Calculated maximum zone-centre phonon frequency without LO shift and density of crystals that contain cadmium

For 12 crystals that contain cadmium, the maximum zone-centre phonon frequency without LO shift and density were calculated with LDA, using CP2K, and are summarised in the table.

| crystal | max. phonon at Γ, no LO shift (cm⁻¹) | density (g/cm³) |
|---|---|---|
| Cd4Pb2Se3S3 (P3m1) | 291.2 | 5.80 |
| CdHgSeS (Pmm2) | 260.1 | 6.73 |
| Al3Cd5 (F222) | 236.9 | 6.96 |
| CdO (wurtzite) | 446.8 | 6.74 |
| Cd2TeS (P3m1) | 265.8 | 5.55 |
| CdGeAs2 (I-42d) | 263.6 | 5.71 |
| CdAl2O4 (spinel) | 787.5 | 5.32 |
| Al2Cd2Se5 (P-3m1) | 460.5 | 5.26 |
| CdPb2SeS2 (P3m1) | 236.5 | 7.85 |
| CdHg3Se4 (P-43m) | 186.8 | 7.64 |
| CdS (rock salt) | 144.4 | 6.15 |
| Cd2PI (P3m1) | 304.3 | 5.26 |

Crystals with a higher density tend to have a lower maximum zone-centre phonon frequency without LO shift, though not without exceptions. An exception is seen for CdO and CdGeAs2: CdO has the higher density of the two (6.74 g/cm³ against 5.71 g/cm³), yet its maximum zone-centre phonon frequency without LO shift is higher (446.8 cm⁻¹ against 263.6 cm⁻¹).